Films with (010) faces that contain oxygen: surface energy and mean nearest-neighbour distance

This section collects surface energy and mean nearest-neighbour distance for 9 films with (010) faces that contain oxygen. The values are results of MACE-MPA-0 calculations carried out with MACE.

```
crystal       crystal structure    film  surface energy (J/m²)  mean nearest-neighbour distance (Å)
SiO2(010)                    Cc   4.4 Å                  0.570                                1.643
Ti2N2O(010)              Cmc2_1   9.1 Å                  1.215                                1.840
HfTiO4(010)              P2_1/m   5.5 Å                  0.875                                1.872
LiTaO3(010)                Cmcm  11.3 Å                  2.663                                1.900
Ta2O5(010)                 Cmmm  19.3 Å                  0.691                                1.947
Zn3CdO4(010)                 Cm   6.6 Å                  0.751                                1.968
ScTaO4(010)                 P-1  15.3 Å                  1.616                                1.970
Hf3TiO8(010)               Immm  10.0 Å                  0.851                                1.977
La3YO6(010)                  Cm   5.8 Å                  1.087                                2.265
```

The mean nearest-neighbour distance does not follow the surface energy in any evident way for this set of crystals. Of all entries, SiO2(010) shows the smallest mean nearest-neighbour distance, 1.643 Å, and La3YO6(010) the largest, 2.265 Å.